Values of bulk modulus, mean nearest-neighbour distance and Young's modulus were computed with PET-OMat-S in UPET 0.3.1 for 10 crystals of space group P-43m. They are listed below. These results do not indicate whether every listed crystal can be made. Some of the crystals exist only on paper.

```json
[
  {"crystal": "NaAg3I4", "bulk modulus (GPa)": 21, "mean nearest-neighbour distance (Å)": 2.9027, "Young's modulus (GPa)": 11.76},
  {"crystal": "MgCd3S4", "bulk modulus (GPa)": 54, "mean nearest-neighbour distance (Å)": 2.5109, "Young's modulus (GPa)": 49.47},
  {"crystal": "In4AsP3", "bulk modulus (GPa)": 55, "mean nearest-neighbour distance (Å)": 2.5979, "Young's modulus (GPa)": 75.84},
  {"crystal": "LuY3Ni4Sb4", "bulk modulus (GPa)": 93, "mean nearest-neighbour distance (Å)": 2.7312, "Young's modulus (GPa)": 148.43},
  {"crystal": "ZrHf3Pt4Ge4", "bulk modulus (GPa)": 145, "mean nearest-neighbour distance (Å)": 2.6709, "Young's modulus (GPa)": 150.44},
  {"crystal": "Lu3YNi4Sb4", "bulk modulus (GPa)": 91, "mean nearest-neighbour distance (Å)": 2.7111, "Young's modulus (GPa)": 155.48},
  {"crystal": "V4Ni4Si3Sn", "bulk modulus (GPa)": 153, "mean nearest-neighbour distance (Å)": 2.3753, "Young's modulus (GPa)": 190.60},
  {"crystal": "Zr4Co4BiSb3", "bulk modulus (GPa)": 117, "mean nearest-neighbour distance (Å)": 2.6430, "Young's modulus (GPa)": 190.98},
  {"crystal": "Zr3TiCo4Sb4", "bulk modulus (GPa)": 133, "mean nearest-neighbour distance (Å)": 2.6075, "Young's modulus (GPa)": 195.27},
  {"crystal": "Al3BN4", "bulk modulus (GPa)": 219, "mean nearest-neighbour distance (Å)": 1.7467, "Young's modulus (GPa)": 394.00}
]
```

With 394.00 GPa, Al3BN4 has the highest Young's modulus in the table, while NaAg3I4 has the lowest, 11.76 GPa. There is a tendency for the bulk modulus to be higher in crystals whose Young's modulus is higher. The trend is broken by Zr4Co4BiSb3 and ZrHf3Pt4Ge4. With 190.98 GPa, Zr4Co4BiSb3 has a higher Young's modulus than ZrHf3Pt4Ge4 with 150.44 GPa, but the bulk modulus of Zr4Co4BiSb3 (117 GPa) is lower than that of ZrHf3Pt4Ge4 (145 GPa).